### Quasiparticle mass enhancement, maximum lasting d-shell moment and Sommerfeld coefficient of crystals of space group Immm: calculated values

We calculated the quasiparticle mass enhancement, maximum lasting d-shell moment and Sommerfeld coefficient of 9 crystals of space group Immm with PBEsol+DMFT, running w2dynamics, and the values are set out in the table below. The atomic positions and cells had been relaxed with r2SCAN before the present calculations were made. The DMFT results are for the paramagnetic state at 600 K.

```
crystal,mass enhancement,max. lasting moment of a d shell (μB),Sommerfeld coefficient γ (mJ/(K²·mol of atoms))
V3GeS8,2.02,1.091,6.17
Ti3VS8,1.53,0.833,2.24
TiV3S8,1.41,0.538,2.48
VPt2,1.26,0.300,2.06
NiRh2,1.45,0.212,5.43
Ga2Co3Ge2,1.37,0.210,1.30
Pd2Mo,1.15,0.173,1.80
CuPb2O3,1.23,0.075,0.37
Ba2CuO3,1.18,0.041,0.33
```

The Sommerfeld coefficient and the maximum lasting d-shell moment went largely together: a larger Sommerfeld coefficient usually came with a larger maximum lasting d-shell moment. An exception was found in NiRh2 and Ti3VS8. Although the Sommerfeld coefficient was larger for NiRh2 (5.43 mJ/(K²·mol of atoms)) than for Ti3VS8 (2.24 mJ/(K²·mol of atoms)), the maximum lasting d-shell moment of NiRh2 was smaller: 0.212 μB against 0.833 μB.